I ran PBEsol calculations in VASP 6.6.1 for 15 point defects in crystals that contain calcium, and the table below gives the defect formation energy and density of states near the Fermi level that came out of them.

\begin{tabular}{lrrrr}
\hline
crystal & crystal structure & defect & defect formation energy (eV) & DOS within 0.4 eV of the Fermi level (states/eV per atom) \\
\hline
CaTiB4C4 & P4/m & B-on-C antisite, cell of 40 atoms & 1.05 & 0.19 \\
CaAu5 & F-43m & O interstitial, cell of 25 atoms & -0.38 & 0.27 \\
Sr2CaTa3O9 & P4/mmm & O vacancy (site 1 of 4), cell of 29 atoms & 6.10 & 0.27 \\
Ca2Y2As2C & P-6m2 & C vacancy, cell of 27 atoms & 0.24 & 0.32 \\
CaHfAg2Sb4 & P4mm & Sb interstitial, cell of 33 atoms & 2.62 & 0.37 \\
SrCaZr2Al8 & R3m & Al interstitial, cell of 37 atoms & 3.08 & 0.43 \\
Ca3Zr3Sn2C2 & P-4m2 & Sn-on-Zr antisite (site 2 of 2), cell of 30 atoms & 1.70 & 0.44 \\
CaMn2Te3 & P-3m1 & Ca vacancy, cell of 23 atoms & 2.58 & 0.49 \\
CaCd3 & Cu3Au type & Ca interstitial, cell of 33 atoms & -0.49 & 0.50 \\
SrCaIr3O8 & R3m & Ca-on-Ir antisite, cell of 26 atoms & -4.29 & 0.54 \\
CaHfZnIr & F-43m & Zn-on-Hf antisite, cell of 32 atoms & 0.76 & 0.56 \\
CaFe2AsP & I4mm & As-on-P antisite, cell of 25 atoms & 0.94 & 0.56 \\
CaHfCd6 & P4/mmm & Cd vacancy (site 1 of 2), cell of 31 atoms & 1.33 & 0.64 \\
SrCaRu2O6 & Amm2 & O vacancy (site 4 of 4), cell of 29 atoms & 3.66 & 0.66 \\
CaNi2 & cubic Laves & Ni vacancy, cell of 23 atoms & 1.19 & 0.78 \\
\hline
\end{tabular}

Sorting the table by defect formation energy does not bring the density of states near the Fermi level into any recognisable order. The highest density of states near the Fermi level belongs to the Ni vacancy in CaNi2 and the lowest density of states near the Fermi level belongs to the B-on-C antisite in CaTiB4C4, with values of 0.78 states/eV per atom and 0.19 states/eV per atom. Averaged over the 3 crystals that contain carbon, the density of states near the Fermi level is 0.32 states/eV per atom, compared with 0.51 states/eV per atom for the rest.

The defects considered are neutral, and the energies are for exchanging atoms with the pure elements.